Table of maximum shift of a host atom and outward shift of the neighbours for point defects in crystals that contain platinum

For 10 point defects in crystals that contain platinum, we calculated the maximum shift of a host atom and outward shift of the neighbours with EAM, using LAMMPS. The results are collected in the table below.

```
crystal     crystal structure                                                defect  max. shift of a host atom (Å)  mean outward shift of neighbours (Å)
FeNi4Pd2Pt               P4mm                          Pd vacancy, cell of 31 atoms                          0.141                                 -0.06
Al6CoPt3                 P3m1     Co-on-Al antisite (site 4 of 6), cell of 30 atoms                          0.093                                 -0.05
Fe2PdPt                I4/mmm                          Pt vacancy, cell of 31 atoms                          0.077                                 -0.04
CoNiPt2                  Cmmm                          Ni vacancy, cell of 31 atoms                          0.101                                 -0.03
Pd2Pt                   P-3m1  Pd vacancy (next to 9 Pd and 3 Pt), cell of 23 atoms                          0.064                                 -0.03
Fe6NiPt                 Fm-3m                   Fe-on-Pt antisite, cell of 32 atoms                          0.021                                 -0.02
PdPt                   P4/mmm                   Pt-on-Pd antisite, cell of 32 atoms                          0.010                                 -0.01
Ta8Pt                  I4/mmm           Ta vacancy (14-fold site), cell of 26 atoms                          0.053                                  0.00
Co2PdPt                  Cmmm                   Pd-on-Pt antisite, cell of 32 atoms                          0.020                                  0.01
Ni2PdPt                  Pmmm                   Pd-on-Pt antisite, cell of 32 atoms                          0.019                                  0.01
```

In most cases, the crystal with the larger outward shift of the neighbours has the smaller maximum shift of a host atom. Against the tendency, the maximum shift of a host atom of the Pd-on-Pt antisite in Co2PdPt is larger than that of the Pt-on-Pd antisite in PdPt (0.020 Å against 0.010 Å), even though the Pd-on-Pt antisite in Co2PdPt has the larger outward shift of the neighbours (0.01 Å against -0.01 Å). The largest maximum shift of a host atom belongs to the Pd vacancy in FeNi4Pd2Pt, at 0.141 Å. The smallest belongs to the Pt-on-Pd antisite in PdPt, at 0.010 Å.